### The minimum direct gap and effective electron mass of selected crystals that contain barium, as calculated

What follows is a table of minimum direct gap and effective electron mass for 7 crystals that contain barium, computed with SIESTA at the PW91 level. The crystal structures used here had already been relaxed with PBE before these calculations were run. The mean atomic mass is included for reference and comes from the formula, not from the calculations.

```
crystal,structure,minimum direct gap (eV),mean atomic mass (u),electron mass (mₑ)
BaZnSeO,Pm,1.082,74.4,0.4
BaSrHfPbO6,F-43m,2.008,70.7,0.3
BaSrHfTiO6,F-43m,2.411,54.7,0.6
BaTeCNCl,P2_1/m,2.765,65.3,1.4
BaZrAl2O6,R32,3.072,37.9,0.9
Ba3Zr2HfO9,P-3m1,3.404,61.1,0.5
BaHfAl2O6,Imm2,3.871,46.6,1.6
```

Of all entries, BaHfAl2O6 has the largest minimum direct gap, at 3.871 eV, while BaZnSeO has the smallest minimum direct gap, at 1.082 eV. As a rule, though not without exceptions, the crystals whose minimum direct gap is larger are those whose mean atomic mass is lower. An example that runs the other way is BaTeCNCl, whose minimum direct gap of 2.765 eV is larger than the 2.411 eV of BaSrHfTiO6, while its mean atomic mass, 65.3 u, is higher than the 54.7 u found for BaSrHfTiO6.